Computed volume per atom and band gap for crystals of three elements

Using the unnamed code with r2SCAN, the volume per atom and band gap were computed for 15 crystals of three elements. The table below summarises the results.

```
crystal	structure	volume per atom (Å³)	band gap (eV)
HfTl2F6	Fm-3m	18.54	5.28
ZnSnN2	R-3m	11.19	1.19
ScCrC2	P6_3/mmc	10.23	0.00
LaPd3P	I-43m	18.63	0.00
Ga3InP4	P-43m	21.56	1.60
Ti4AlC3	P6_3/mmc	12.04	0.00
H5ClO2	P2_1/c	9.69	5.90
LaCd3Co2	P6/mmm	19.55	0.00
Ca3CdF8	Cmmm	13.32	6.02
Mg2OsH6	Fm-3m	8.15	3.82
Al3BP4	P-43m	18.14	1.31
Nb3Au2H	I-4m2	15.47	0.00
K3OF	Pm-3m	25.86	1.24
LuGaN2	R-3m	11.36	1.91
B3As2N	I-4m2	10.92	0.38
```

The crystals HfTl2F6 and LaPd3P had nearly the same volume per atom (18.54 Å³ and 18.63 Å³) but clearly different values of band gap (5.28 eV and 0.00 eV). Within this table, the band gap showed no consistent dependence on the volume per atom.